Calculated maximum zone-centre phonon frequency without LO shift, density of states near the Fermi level, mean nearest-neighbour distance and minimum optical phonon frequency of crystals that contain gold

All entries in the table below, the maximum zone-centre phonon frequency without LO shift, density of states near the Fermi level, mean nearest-neighbour distance and minimum optical phonon frequency of 13 crystals that contain gold, are results of calculations with PBEsol performed in VASP.

```json
[
  {"crystal": "Zn2AgAu", "structure": "Heusler", "max. phonon at Γ, no LO shift (cm⁻¹)": 155.7, "DOS within 0.2 eV of the Fermi level (states/eV per atom)": 0.235, "mean nearest-neighbour distance (Å)": 2.703, "min. optical phonon at Γ (cm⁻¹)": 99.89},
  {"crystal": "CaAuBi", "structure": "half-Heusler", "max. phonon at Γ, no LO shift (cm⁻¹)": 178.5, "DOS within 0.2 eV of the Fermi level (states/eV per atom)": 0.125, "mean nearest-neighbour distance (Å)": 2.966, "min. optical phonon at Γ (cm⁻¹)": 92.66},
  {"crystal": "HfInAu2", "structure": "Heusler", "max. phonon at Γ, no LO shift (cm⁻¹)": 128.9, "DOS within 0.2 eV of the Fermi level (states/eV per atom)": 0.313, "mean nearest-neighbour distance (Å)": 2.895, "min. optical phonon at Γ (cm⁻¹)": 86.09},
  {"crystal": "SrAuH3", "structure": "cubic perovskite", "max. phonon at Γ, no LO shift (cm⁻¹)": 963.8, "DOS within 0.2 eV of the Fermi level (states/eV per atom)": 0.145, "mean nearest-neighbour distance (Å)": 2.117, "min. optical phonon at Γ (cm⁻¹)": 84.40},
  {"crystal": "Ag6Au", "structure": "R-3", "max. phonon at Γ, no LO shift (cm⁻¹)": 163.3, "DOS within 0.2 eV of the Fermi level (states/eV per atom)": 0.256, "mean nearest-neighbour distance (Å)": 2.863, "min. optical phonon at Γ (cm⁻¹)": 83.96},
  {"crystal": "InAgAu2", "structure": "I-4m2", "max. phonon at Γ, no LO shift (cm⁻¹)": 146.1, "DOS within 0.2 eV of the Fermi level (states/eV per atom)": 0.292, "mean nearest-neighbour distance (Å)": 2.887, "min. optical phonon at Γ (cm⁻¹)": 70.58},
  {"crystal": "NiAuSn", "structure": "I4/mmm", "max. phonon at Γ, no LO shift (cm⁻¹)": 204.7, "DOS within 0.2 eV of the Fermi level (states/eV per atom)": 0.658, "mean nearest-neighbour distance (Å)": 2.664, "min. optical phonon at Γ (cm⁻¹)": 64.31},
  {"crystal": "Au3Sn", "structure": "I4/mmm", "max. phonon at Γ, no LO shift (cm⁻¹)": 127.4, "DOS within 0.2 eV of the Fermi level (states/eV per atom)": 0.248, "mean nearest-neighbour distance (Å)": 2.954, "min. optical phonon at Γ (cm⁻¹)": 64.22},
  {"crystal": "Cu3AuSn4", "structure": "P-3m1", "max. phonon at Γ, no LO shift (cm⁻¹)": 232.6, "DOS within 0.2 eV of the Fermi level (states/eV per atom)": 0.322, "mean nearest-neighbour distance (Å)": 2.605, "min. optical phonon at Γ (cm⁻¹)": 58.74},
  {"crystal": "GaAuO2", "structure": "P6_3/mmc", "max. phonon at Γ, no LO shift (cm⁻¹)": 694.1, "DOS within 0.2 eV of the Fermi level (states/eV per atom)": 0.092, "mean nearest-neighbour distance (Å)": 2.018, "min. optical phonon at Γ (cm⁻¹)": 50.35},
  {"crystal": "AgAu3Se2", "structure": "R-3m", "max. phonon at Γ, no LO shift (cm⁻¹)": 158.4, "DOS within 0.2 eV of the Fermi level (states/eV per atom)": 0.433, "mean nearest-neighbour distance (Å)": 2.693, "min. optical phonon at Γ (cm⁻¹)": 45.10},
  {"crystal": "CuAuSn2", "structure": "Pmma", "max. phonon at Γ, no LO shift (cm⁻¹)": 206.9, "DOS within 0.2 eV of the Fermi level (states/eV per atom)": 0.348, "mean nearest-neighbour distance (Å)": 2.669, "min. optical phonon at Γ (cm⁻¹)": 32.35},
  {"crystal": "MgAuP", "structure": "P4/nmm", "max. phonon at Γ, no LO shift (cm⁻¹)": 338.4, "DOS within 0.2 eV of the Fermi level (states/eV per atom)": 0.114, "mean nearest-neighbour distance (Å)": 2.594, "min. optical phonon at Γ (cm⁻¹)": -106.36}
]
```

- Of the crystals in the table, SrAuH3 has the highest maximum zone-centre phonon frequency without LO shift, at 963.8 cm⁻¹, and Au3Sn the lowest, at 127.4 cm⁻¹.
- On the whole, the mean nearest-neighbour distance is smaller in crystals whose maximum zone-centre phonon frequency without LO shift is higher, although not in every case.
- Compare CaAuBi with Zn2AgAu. Although CaAuBi has the higher maximum zone-centre phonon frequency without LO shift (178.5 cm⁻¹ versus 155.7 cm⁻¹), its mean nearest-neighbour distance of 2.966 Å is larger than that of Zn2AgAu, which is 2.703 Å.

Readers new to such tables should know that negative entries stand for imaginary frequencies. An imaginary frequency means the structure is not stable in the form given.